## Results for crystals of space group R3m that contain carbon: lattice parameter a and formation energy

Listed below are the lattice parameter a and formation energy of 13 crystals of space group R3m that contain carbon, as calculated with rev-vdW-DF2 in VASP. The column with the mean atomic mass needs no calculation, since the formula alone determines it.

```
crystal       a (Å)  formation energy (eV/atom)  mean atomic mass (u)
SnB4C2       2.7809                        0.77                 26.57
Al4GeC2      3.2235                        0.08                 29.23
Si3GeSnC3    3.0936                       -0.01                 38.95
SiGe6C3      3.1195                        0.36                 49.99
ZrTiC        3.2048                       -0.67                 50.37
Si3Ge2PbC2   3.1890                        0.21                 57.59
VGeSnC       3.1417                        0.38                 63.57
GeSn4C3      3.7118                        0.75                 72.94
Pt2Si3Sn2C3  3.2257                        0.10                 74.79
SiSn6C3      3.3585                        0.42                 77.64
HfSiSnC      3.2140                        0.25                 84.32
HfSnPbC      3.4796                        0.21                129.10
SiPb6C3      3.4347                        0.70                130.73
```

The highest formation energy in the table belongs to SnB4C2, with 0.77 eV/atom, and the lowest to ZrTiC, with -0.67 eV/atom. In this table, the mean atomic mass and the formation energy show no clear relation. Keep in mind that calculations like these don't show whether all of these crystals can actually be made. Some of them exist only on paper.